### Survey of films that contain arsenic with respect to minimum direct gap and ionisation energy

For 9 films that contain arsenic, the minimum direct gap and ionisation energy were calculated with PBE+D3(BJ) using Quantum ESPRESSO 7.5. The results are collected in the following table. The atomic positions and cell parameters were fixed at the result of a preceding relaxation with PBEsol.

| crystal | crystal structure | film | minimum direct gap (eV) | ionisation energy (eV) |
|---|---|---|---|---|
| BaSrZnAs2(11-20) | P3m1 | 8.7 Å | 0.941 | 3.678 |
| AlIn2Sb2As(11-20) | P3m1 | 11.1 Å | 0.757 | 4.751 |
| InBAsP(100) | Pmn2_1 | 7.4 Å | 1.232 | 5.175 |
| Al2GaAs2P(11-20) | P3m1 | 4.0 Å | 2.012 | 5.574 |
| BAs(110) | zinc blende | 6.8 Å | 1.601 | 5.241 |
| In2SbAs(110) | – | 9 Å, Sb at the surface | 0.635 | 4.420 |
| In2AsP(11-20) | R3m | 8.5 Å | 1.079 | 5.044 |
| BaZn2As2(101) | I4/mmm | 11.7 Å | 0.493 | 4.398 |
| Al2AsP(11-20) | R3m | 7.9 Å | 1.541 | 5.560 |

The ionisation energy ranges from 3.678 eV for BaSrZnAs2(11-20) to 5.574 eV for Al2GaAs2P(11-20). A larger minimum direct gap mostly goes together with a higher ionisation energy in this table. Not every pair follows the trend, however. BaSrZnAs2(11-20) has a larger minimum direct gap than In2SbAs(110), with 0.941 eV compared with 0.635 eV, but its ionisation energy of 3.678 eV is lower than the 4.420 eV of In2SbAs(110). Among the crystals in the table, 4 contain phosphorus. Their mean ionisation energy is 5.338 eV, while that of the rest is 4.498 eV.